Band gaps of crystals of space group C222 that contain oxygen

The following table gives calculated band gaps for 9 crystals of space group C222 that contain oxygen. The calculations used PBE0@PBE and were carried out in GPAW 26.7.0. Before these calculations, all structures had been relaxed with PBEsol. Do not count the mean atomic mass among the computed results. It is fixed by the formula.

```
crystal,mean atomic mass (u),band gap (eV)
Si2CO6,18.24,8.67
GeC2O6,21.41,7.23
ZrSi2O6,27.04,7.55
Ge2CO6,28.14,6.26
Si2SnO6,30.10,5.92
HfSi2O6,36.74,7.44
Sn2CO6,38.38,4.27
Ge2SnO6,40.00,5.13
Hf2SnO6,63.52,6.16
```

The table shows an inverse tendency between mean atomic mass and band gap. A higher mean atomic mass mostly comes with a smaller band gap. When HfSi2O6 and Ge2CO6 are compared, the tendency is reversed: HfSi2O6 has the higher mean atomic mass, 36.74 u against 28.14 u, yet its band gap is larger, 7.44 eV against 6.26 eV. A clean group trend appears in Si2CO6 8.67 eV, Ge2CO6 6.26 eV, Sn2CO6 4.27 eV: as one element moves down its group, the band gap falls step by step. The mean band gap is 5.37 eV among the 4 crystals that contain tin and 7.43 eV among those that do not. The band gap spans a range from 4.27 eV for Sn2CO6 up to 8.67 eV for Si2CO6.